## Density, minimum direct gap and volume per atom of crystals of three elements

Calculations with r2SCAN, run in the unnamed code, provide the density, minimum direct gap and volume per atom of the 11 crystals of three elements listed below.

```
crystal	structure	density (g/cm³)	minimum direct gap (eV)	volume per atom (Å³)
Ga6AsP5	P3m1	4.343	1.4	20.652
TiSi3O8	C2/m	4.277	2.2	8.416
Zr3Ni3Sb4	I-43d	8.277	0.8	18.795
GaAl3N4	P-43m	4.026	4.0	10.657
LiAuF6	R-3	5.440	2.7	12.130
ScGaN2	P-4m2	4.592	3.2	12.900
TiFe2Sn	Heusler	8.600	0.4	13.432
Hf3GeO8	P312	3.820	5.1	26.663
LuYO3	R-3c	7.437	3.7	13.926
HfTiO4	P-42_1m	7.008	2.9	11.467
AgAuO	Cmme	10.045	0.9	17.679
```

The minimum direct gap is largest for Hf3GeO8, with 5.1 eV, and smallest for TiFe2Sn, with 0.4 eV. As a rule, those crystals whose density is higher have a minimum direct gap that is smaller. An exception is LuYO3 compared with Ga6AsP5. Its density is higher: 7.437 g/cm³ versus 4.343 g/cm³. Its minimum direct gap is larger: 3.7 eV versus 1.4 eV. A further counterexample is provided by ScGaN2 and TiSi3O8. Although the density of ScGaN2 is higher (4.592 g/cm³ against 4.277 g/cm³), its minimum direct gap is larger, at 3.2 eV as opposed to 2.2 eV for TiSi3O8.